Listed: band gaps of 8 crystals of four elements, computed with PBE+D3 in CP2K. A separate PBE relaxation preceded these calculations. The mean atomic mass is not a calculated result. It follows from the formula.

| crystal | structure | band gap (eV) | mean atomic mass (u) |
|---|---|---|---|
| CeCuAgGe2 | I-4m2 | 0.000 | 91.4 |
| Al3Ga2InN6 | P3m1 | 1.305 | 34.9 |
| AlGa3As2P2 | Pmm2 | 1.072 | 56.0 |
| AlGa3Bi2As2 | Cm | 0.000 | 100.5 |
| Sr2AlSbO6 | Fm-3m | 1.610 | 42.0 |
| AlGa2SbN2 | I-4m2 | 0.000 | 52.7 |
| Al2Ga2Sb3As | Amm2 | 0.244 | 79.2 |
| Cu2Ag2BrCl3 | Pmm2 | 0.000 | 66.1 |

A higher mean atomic mass mostly goes with a smaller band gap here. The trend is not followed by Al2Ga2Sb3As and AlGa2SbN2. The mean atomic mass of Al2Ga2Sb3As is higher (79.2 u, against 52.7 u for AlGa2SbN2), while the band gap of Al2Ga2Sb3As, at 0.244 eV, is larger than the 0.000 eV of AlGa2SbN2.

Measured band gaps are usually larger than those calculated with PBE+D3. Whether each of these crystals can be made is not shown by such calculations, and some are known only on paper.